# Calculated minimum direct gap, mean nearest-neighbour distance and density of crystals of space group Cm

For each of 10 crystals of space group Cm, the table gives minimum direct gap, mean nearest-neighbour distance and density. Values are results of LDA calculations carried out with CP2K 2026.2.

| crystal | minimum direct gap (eV) | mean nearest-neighbour distance (Å) | density (g/cm³) |
|---|---|---|---|
| AlGa3P4 | 1.377 | 2.34 | 3.78 |
| AlGa2InP4 | 1.194 | 2.36 | 4.00 |
| Al4GaInN6 | 2.638 | 1.90 | 4.70 |
| Ga3InAsP3 | 0.718 | 2.37 | 4.73 |
| AlGaO3 | 3.394 | 1.81 | 4.92 |
| ScGa2BN4 | 2.297 | 1.76 | 5.04 |
| ScCuI3Br | 0.308 | 2.66 | 5.28 |
| Cd4Se3S | 0.494 | 2.57 | 5.58 |
| Cd4Te3Se | 0.369 | 2.71 | 5.91 |
| Zn5CdO6 | 0.282 | 1.96 | 6.10 |

Of the crystals listed, Zn5CdO6 has the highest density, at 6.10 g/cm³, and AlGa3P4 the lowest, at 3.78 g/cm³. Crystals with a higher density tend to have a smaller minimum direct gap, though not in every case. The tendency does not hold for AlGaO3 compared with AlGa3P4. With a higher density (4.92 g/cm³, against 3.78 g/cm³ for AlGa3P4), AlGaO3 has a larger minimum direct gap, 3.394 eV against 1.377 eV.